# Computed mean nearest-neighbour distance and maximum atomic spin moment for sheets that contain iron

For 10 sheets that contain iron, the mean nearest-neighbour distance and maximum atomic spin moment were calculated with PBEsol using VASP 6.6.1, and the results are collected below.

\begin{tabular}{lrr}
\hline
crystal & mean nearest-neighbour distance (Å) & max. spin moment of an atom (μB) \\
\hline
Fe2AsI & 2.4686 & 2.30 \\
GaFeI2O2 & 2.1987 & 3.58 \\
ScFeCl6 & 2.3886 & 3.84 \\
GaFeBr2O2 & 2.1145 & 3.65 \\
FeI2 & 2.7666 & 3.36 \\
CrFeO4 & 1.8810 & 1.94 \\
Mg2Fe2I5BrCl2 & 2.6291 & 3.39 \\
MgFeI3Cl & 2.6507 & 3.38 \\
FeBr2 & 2.5716 & 3.45 \\
Cd2FeO6 & 1.9158 & 2.24 \\
\hline
\end{tabular}

The largest maximum atomic spin moment in the table belongs to ScFeCl6 (3.84 μB), the smallest maximum atomic spin moment to CrFeO4 (1.94 μB). The table shows no clear relation between maximum atomic spin moment and mean nearest-neighbour distance. Grouping the crystals by whether they contain chlorine gives a mean maximum atomic spin moment of 3.54 μB for the 3 that do and 2.93 μB for the others.